## Layer spacing and energy above the bulk for sheets that contain oxygen

We start from a table of 18 sheets that contain oxygen. For each one it gives the layer spacing and energy above the bulk, as calculated with PET-OMat-S+D3(BJ) in UPET.

```
crystal,form,layer spacing (Å),energy above the bulk (J/m²)
NiO2,3 layers,4.4659,0.467
Tl2O,2 layers,6.4168,0.399
LaBiS2O,2 layers,13.8637,0.652
MgMn2O8,3 layers,5.7407,0.212
CaH2O2,2 layers,4.7353,0.604
AlClO,2 layers,7.8002,0.241
AlOF,2 layers,5.8830,0.379
ScHO2,2 layers,6.4493,1.020
Ta2Mo2O11,2 layers,8.4669,0.429
MnC2O6,2 layers,4.9046,0.099
ZrP2H2O6,2 layers,5.3880,0.393
ZnSn3O4,2 layers,4.6349,0.417
HfW2O8,3 layers,6.2130,0.424
TaVO5,2 layers,6.9503,0.485
Cu2SO4,2 layers,3.6031,0.592
Na2SnH6O6,2 layers,4.5709,0.586
PtO2,2 layers,4.2536,0.490
Bi2S2O,2 layers,13.8265,0.678
```

Of the crystals in the table, LaBiS2O has the largest layer spacing, 13.8637 Å, and Cu2SO4 the smallest, 3.6031 Å. In this table, the energy above the bulk and the layer spacing show no clear relation.